## Calculated substitution energy, distance to the site's neighbours and change in volume per atom for point defects in crystals that contain magnesium

Below you will find 9 point defects in crystals that contain magnesium. Their substitution energy, distance to the site's neighbours and change in volume per atom were calculated with PBEsol, and VASP was the program used.

```
crystal     crystal structure                                                                defect  substitution energy (eV)  mean distance to neighbours (Å)  change in volume (%)
MgZnO2                   P3m1                                            Ag-doped, cell of 36 atoms                      6.52                             2.19                   1.6
Mg2TiSiO6                  R3                                             B-doped, cell of 40 atoms                      3.78                             2.13                   1.9
MgZnCd3Te5                R3m                                            Bi-doped, cell of 30 atoms                      2.40                             2.81                   0.4
Mg2WB6                 P6/mmm                                            Cd-doped, cell of 36 atoms                      2.21                             2.57                   1.5
MgZn5Se3S3               P3m1                                            Al-doped, cell of 36 atoms                      1.00                             2.39                   1.6
Mg5Au                     R32                                            Ag-doped, cell of 24 atoms                      0.79                             3.05                   0.8
Mg3Sb2                  P-3m1                                            Li-doped, cell of 45 atoms                      0.04                             2.98                  -0.6
Mg5Zn                    P2/m                                            Li-doped, cell of 24 atoms                     -0.12                             3.04                   0.8
MgHgS2                    R3m  Al-doped, +1.5% biaxial strain in the (0001) plane, cell of 28 atoms                     -1.47                             2.29                  -0.8
```

As a general pattern, the change in volume per atom tends to be larger where the substitution energy is higher. Some crystals may not follow it. Looking closely, Bi-doped MgZnCd3Te5 and Al-doped MgZn5Se3S3 do not fit the pattern. The substitution energy is 2.40 eV for Bi-doped MgZnCd3Te5 and 1.00 eV for Al-doped MgZn5Se3S3, while the change in volume per atom is 0.4 % for Bi-doped MgZnCd3Te5 and 1.6 % for Al-doped MgZn5Se3S3, so the change in volume per atom of Bi-doped MgZnCd3Te5 is smaller. Looking down the column, B-doped Mg2TiSiO6 has the largest change in volume per atom in the table (1.9 %), while Al-doped MgHgS2 has the smallest (-0.8 %).

All defects here are neutral. Their energies refer to atoms exchanged with the pure elements.